This table gives calculated values of the lattice parameter c and volume per atom for 6 crystals of space group P31m that contain tin. The calculations used SevenNet-l3i5 as implemented in SevenNet.

\begin{tabular}{lrr}
\hline
crystal & c (Å) & volume per atom (Å³) \\
\hline
Si6GeSn5 & 6.970 & 27.265 \\
Si6Ge5Sn & 6.574 & 22.845 \\
SiSn5C6 & 5.697 & 15.080 \\
Si6SnC5 & 5.644 & 12.954 \\
PtSn2 & 5.553 & 23.448 \\
Si5SnC6 & 5.180 & 11.237 \\
\hline
\end{tabular}

As a rule, the crystals with the larger volume per atom are also those whose lattice parameter c is larger. The trend does not hold everywhere. Compared with SiSn5C6, PtSn2 has a larger volume per atom (23.448 Å³ against 15.080 Å³), but its lattice parameter c is smaller (5.553 Å against 5.697 Å). Of the crystals in the table, Si6GeSn5 has the largest lattice parameter c at 6.970 Å, and Si5SnC6 has the smallest, at 5.180 Å. Of the crystals listed, 3 contain carbon. Their mean lattice parameter c is 5.507 Å, while that of the others is 6.366 Å.